Minimum direct gap, ionisation energy and electron affinity of films that contain barium, as calculated

Each row is one of 7 films that contain barium, and the columns give the minimum direct gap, ionisation energy and electron affinity. The numbers are calculated, using HSE06@PBE as implemented in GPAW. These calculations use structures that were relaxed with a different method, r2SCAN.

<table>
<tr><th>crystal</th><th>crystal structure</th><th>film</th><th>minimum direct gap (eV)</th><th>ionisation energy (eV)</th><th>electron affinity (eV)</th></tr>
<tr><td>BaCd2As2(10-11)</td><td>P-3m1</td><td>13.9 Å</td><td>0.92</td><td>4.642</td><td>3.72</td></tr>
<tr><td>BaH2(100)</td><td>Pnma</td><td>9.9 Å</td><td>4.04</td><td>5.443</td><td>1.65</td></tr>
<tr><td>Ba2YNbO6(110)</td><td>Fm-3m</td><td>8.9 Å</td><td>3.79</td><td>6.456</td><td>2.67</td></tr>
<tr><td>BaSrF4(100)</td><td>P4/nmm</td><td>4.2 Å</td><td>7.71</td><td>8.639</td><td>0.94</td></tr>
<tr><td>BaO(001)</td><td>rock salt</td><td>8.2 Å</td><td>3.34</td><td>4.248</td><td>1.00</td></tr>
<tr><td>BaS(11-20)</td><td>NiAs type</td><td>4.4 Å</td><td>3.47</td><td>5.323</td><td>1.85</td></tr>
<tr><td>BaTeO3(001)</td><td>P2_1/m</td><td>13.5 Å</td><td>3.93</td><td>6.061</td><td>2.18</td></tr>
</table>

If you sort by minimum direct gap, the ionisation energy tends to climb along with it. It is a tendency, not a strict rule. BaH2(100) and Ba2YNbO6(110) go against the trend. BaH2(100) has the larger minimum direct gap of the two (4.04 eV versus 3.79 eV), but its ionisation energy of 5.443 eV is lower than the 6.456 eV we get for Ba2YNbO6(110). The minimum direct gap spans from 0.92 eV for BaCd2As2(10-11) up to 7.71 eV for BaSrF4(100).